**Fermi velocity, volume per atom and density of states near the Fermi level across crystals of two elements**

Here we give the Fermi velocity, volume per atom and density of states near the Fermi level for 8 crystals of two elements. These are calculated values, obtained with revPBE in GPAW.

| crystal | structure | mean Fermi velocity (×10⁵ m/s) | volume per atom (Å³) | DOS within 0.2 eV of the Fermi level (states/eV per atom) |
|---|---|---|---|---|
| In2Pt | antifluorite | 10.903 | 22.93 | 0.4 |
| ScP2 | P6/mmm | 8.134 | 17.06 | 0.5 |
| ScPd3 | Cu3Au type | 3.700 | 16.39 | 0.6 |
| NiPt2 | fluorite | 2.179 | 16.24 | 1.2 |
| CoSe | NiAs type | 3.108 | 14.98 | 1.0 |
| AlCo | CsCl type | 2.736 | 11.87 | 0.4 |
| VB2 | P6/mmm | 4.705 | 7.99 | 0.4 |
| TiH2 | fluorite | 1.883 | 7.31 | 0.6 |

There is a general trend for the Fermi velocity and the volume per atom to rise together, although it does not hold for every crystal. Compare VB2 and NiPt2. The Fermi velocity of VB2 (4.705 ×10⁵ m/s) is higher than that of NiPt2 (2.179 ×10⁵ m/s), but the volume per atom of VB2 (7.99 Å³) is smaller than that of NiPt2 (16.24 Å³). The Fermi velocity ranges from 1.883 ×10⁵ m/s for TiH2 to 10.903 ×10⁵ m/s for In2Pt.